### Crystals of space group Imm2 that contain oxygen: effective hole mass, band gap and effective electron mass

Calculations with PBEsol in the unnamed code supply the effective hole mass, band gap and effective electron mass of the 15 crystals of space group Imm2 that contain oxygen shown below. Unlike the other columns, the mean atomic mass requires no calculation, being fixed by the formula.

| crystal | hole mass (mₑ) | mean atomic mass (u) | band gap (eV) | electron mass (mₑ) |
|---|---|---|---|---|
| Na3LiCu4O4 | 3.03 | 32.84 | 1.372 | 0.630 |
| CsRb5O6 | 2.32 | 54.69 | 1.782 | 0.650 |
| CaHf2PbO6 | 1.73 | 70.03 | 3.273 | 0.515 |
| TiSiGeSnO8 | 1.55 | 32.94 | 1.851 | 1.412 |
| Zn2GeO3 | 1.28 | 41.90 | 0.890 | 0.623 |
| Ba3In2S3O3 | 1.18 | 71.44 | 0.749 | 0.399 |
| BaHf2PbO6 | 1.16 | 79.75 | 3.556 | 0.406 |
| LuYSc2O6 | 1.07 | 44.98 | 3.390 | 0.580 |
| ZnSiO3 | 0.97 | 28.29 | 2.538 | 0.334 |
| Ba3In2Se3O3 | 0.58 | 84.23 | 0.477 | 0.325 |
| MgZn4S4O | 0.56 | 43.01 | 1.584 | 0.190 |
| MgZn4S3O2 | 0.45 | 41.40 | 0.776 | 0.172 |
| Sr2Ca2As2O | 0.31 | 60.18 | 0.999 | 0.254 |
| Sr2Ca2Sb2O | 0.26 | 73.56 | 0.781 | 0.205 |
| Sr2Ca2Bi2O | 0.18 | 98.48 | 0.718 | 0.198 |

The largest effective electron mass in the table belongs to TiSiGeSnO8 (1.412 mₑ). The smallest is that of MgZn4S3O2 (0.172 mₑ). As a rule, the effective hole mass and the effective electron mass rise together in this table, although individual crystals may depart from this. Compare Na3LiCu4O4 and TiSiGeSnO8: the effective hole mass is larger for Na3LiCu4O4 (3.03 mₑ against 1.55 mₑ), whereas the effective electron mass of Na3LiCu4O4 is smaller (0.630 mₑ against 1.412 mₑ). This does not follow the tendency.

Measured band gaps are usually larger than those obtained with PBEsol.